For 8 single layers I calculated the band gap and electron affinity with SCAN, running the calculations in GPAW. The table lists the results. Before these calculations, the crystal structures were relaxed with r2SCAN+D3(BJ).

```json
[
  {"crystal": "GaTeCl", "band gap (eV)": 2.642, "electron affinity (eV)": 4.18},
  {"crystal": "InTe", "band gap (eV)": 1.815, "electron affinity (eV)": 3.81},
  {"crystal": "Sn3Se2S4", "band gap (eV)": 1.610, "electron affinity (eV)": 5.18},
  {"crystal": "GaS", "band gap (eV)": 2.812, "electron affinity (eV)": 3.68},
  {"crystal": "MoS2", "band gap (eV)": 1.747, "electron affinity (eV)": 4.44},
  {"crystal": "Sb2TeSe2", "band gap (eV)": 0.922, "electron affinity (eV)": 4.72},
  {"crystal": "CdCl2", "band gap (eV)": 4.607, "electron affinity (eV)": 3.76},
  {"crystal": "WMoTe2S2", "band gap (eV)": 1.393, "electron affinity (eV)": 3.84}
]
```

Of all the crystals here, Sn3Se2S4 has the largest electron affinity (5.18 eV) and GaS the smallest electron affinity (3.68 eV). I see a tendency for crystals with a larger band gap to have a smaller electron affinity, with some exceptions. Against this tendency, the electron affinity of MoS2 (4.44 eV) is larger than that of WMoTe2S2 (3.84 eV), although MoS2 has a larger band gap (1.747 eV against 1.393 eV).